## Calculated gap between filled and empty levels, defect formation energy and outward shift of the neighbours of point defects in crystals that contain tellurium

The table below lists the gap between filled and empty levels, defect formation energy and outward shift of the neighbours of 13 point defects in crystals that contain tellurium, and every value in it was calculated with r2SCAN in VASP 6.6.1.

\begin{tabular}{lrrrrr}
\hline
crystal & crystal structure & defect & gap between filled and empty levels (eV) & defect formation energy (eV) & mean outward shift of neighbours (Å) \\
\hline
Sn3TeSe2 & Immm & Se-on-Te antisite, cell of 30 atoms & 0.12 & -0.4 & -0.09 \\
Sb4Te3Se3 & C2/m & Se-on-Te antisite (6-fold site), cell of 30 atoms & 0.28 & -0.3 & -0.08 \\
Zn2CdTe3 & P3m1 & Zn-on-Cd antisite, cell of 24 atoms & 1.38 & -0.1 & -0.14 \\
CdAg2GeTe4 & I-4 & Ag vacancy (site 1 of 2), cell of 31 atoms & 0.00 & 0.7 & -0.25 \\
GeSb2Te4 & – & Sb vacancy (site 1 of 2), sheet, cell of 27 atoms & 0.00 & 0.9 & -0.06 \\
Ga7Te10 & R32 & Te vacancy (site 2 of 5), cell of 33 atoms & 1.02 & 1.2 & -0.28 \\
Rb2TeBr6 & Fm-3m & Br vacancy, cell of 35 atoms & 0.81 & 1.7 & -0.29 \\
Zn3Te2Se & P3m1 & Zn vacancy (site 4 of 6), cell of 35 atoms & 0.00 & 2.4 & -0.18 \\
ZnCd3Te3Se & R3m & Te-on-Zn antisite, cell of 32 atoms & 0.31 & 2.6 & 0.26 \\
Mg5Te3Se2 & C2/m & Te vacancy (site 2 of 2), cell of 39 atoms & 0.00 & 3.6 & -0.01 \\
Zn2TeSe & R3m & Se vacancy, cell of 27 atoms & 1.53 & 3.7 & 0.00 \\
SrGa2Te4 & Cccm & Sr vacancy, cell of 27 atoms & 0.00 & 6.0 & 0.00 \\
WTeSe & – & W-on-Se antisite, sheet, cell of 36 atoms & 0.00 & 6.1 & 0.10 \\
\hline
\end{tabular}

The gap between filled and empty levels and the defect formation energy do not seem to follow each other in any clear way for the crystals listed. If we separate the crystals that contain zinc from the others, we find a mean gap between filled and empty levels of 0.80 eV for these 4 and 0.25 eV for the remaining ones.

We treat every defect as neutral, and the energies assume that atoms are exchanged with the pure elements.